We computed surface energy, band gap and mean nearest-neighbour distance with r2SCAN in VASP 6.6.1 for 7 films with (100) faces that contain oxygen, and the table gives the results.

```
crystal       crystal structure    film  surface energy (J/m²)  band gap (eV)  mean nearest-neighbour distance (Å)
SiO2(100)                rutile  12.6 Å                   1.38            5.6                               1.7393
CdSeO4(100)              Pmn2_1   9.9 Å                   0.45            2.8                               1.7516
TiRuO4(100)             P-42_1m   9.3 Å                   1.43            0.0                               1.8666
NbCrO4(100)               I-4m2   5.8 Å                   1.26            0.0                               1.8930
HfO2(100)                  C2/m  18.9 Å                   1.88            4.1                               1.9757
CuBiSeO(100)             P4/nmm   7.8 Å                   0.48            0.7                               2.2662
ThSO(100)                P4/nmm   5.9 Å                   1.24            2.9                               2.4754
```

For NbCrO4(100) the surface energy is 1.26 J/m², for ThSO(100) it is 1.24 J/m², which is nearly the same. The band gap, however, is 0.0 eV for NbCrO4(100) and 2.9 eV for ThSO(100). For these crystals, the band gap does not follow the surface energy in any consistent way.